Films with (010) faces: density of states at the Fermi level and surface energy

This page collects calculated density of states at the Fermi level and surface energy for 7 films with (010) faces. The calculations used PBEsol in GPAW 26.7.0.

| crystal | crystal structure | film | DOS at the Fermi level (states/eV per atom) | surface energy (J/m²) |
|---|---|---|---|---|
| NiSi(010) | Pmmn | 9.8 Å | 0.363 | 1.9 |
| CoRh(010) | Amm2 | 5.5 Å | 1.669 | 2.7 |
| AlBP2(010) | Cm | 8.3 Å | 0.361 | 0.8 |
| Nb2VWO8(010) | Cmm2 | 3.4 Å | 0.410 | 1.1 |
| NbW2Mo2(010) | Fmmm | 9.0 Å | 0.779 | 3.2 |
| HfTiGe2(010) | P2_1/m | 9.5 Å | 0.312 | 1.7 |
| TiSi(010) | Pnma | 7.2 Å | 0.601 | 2.2 |

The density of states at the Fermi level tends to follow the surface energy. Higher values of one mostly come with higher values of the other. An example against the trend: NiSi(010) has a surface energy of 1.9 J/m², Nb2VWO8(010) one of 1.1 J/m². The density of states at the Fermi level of NiSi(010) is 0.363 states/eV per atom, which is lower than 0.410 states/eV per atom for Nb2VWO8(010). The density of states at the Fermi level ranges from 0.312 states/eV per atom for HfTiGe2(010) to 1.669 states/eV per atom for CoRh(010).